# Calculated maximum atomic spin moments for crystals that contain aluminium

For 15 crystals that contain aluminium we calculated the maximum atomic spin moments with PBEsol, using GPAW, and the results are collected in the table below. The column of mean atomic masses is derived from the formulas, not from the calculations.

| crystal | structure | mean atomic mass (u) | max. spin moment of an atom (μB) |
|---|---|---|---|
| AlFe2 | P6/mmm | 46.22 | 1.802 |
| AlMo4S8 | F-43m | 51.33 | 0.099 |
| MnAl2Cu | P4/mmm | 43.11 | 1.991 |
| AlCoAu | P3m1 | 94.30 | 0.952 |
| Al2Co2CuRh | P-4m2 | 56.38 | 1.645 |
| Al4Co2NiIr | Pmm2 | 59.59 | 0.384 |
| Al4Co2NiIr | P4/mmm | 59.59 | 0.403 |
| Al2FeBiO6 | R3 | 41.48 | 3.901 |
| La2AlRuO6 | R-3 | 50.19 | 0.700 |
| AlCo | WC type | 42.96 | 0.639 |
| AlFe3B | Pm-3m | 41.07 | 1.452 |
| Al4CoNi2Rh | P4/mmm | 48.39 | 0.441 |
| ZnAlFe2Co4 | P4/mmm | 54.97 | 2.608 |
| MnAl2FeSn2 | P-4m2 | 67.03 | 1.933 |
| Mn2AlAu | Pmmm | 83.46 | 2.820 |

The maximum atomic spin moment does not follow the mean atomic mass in any evident way here.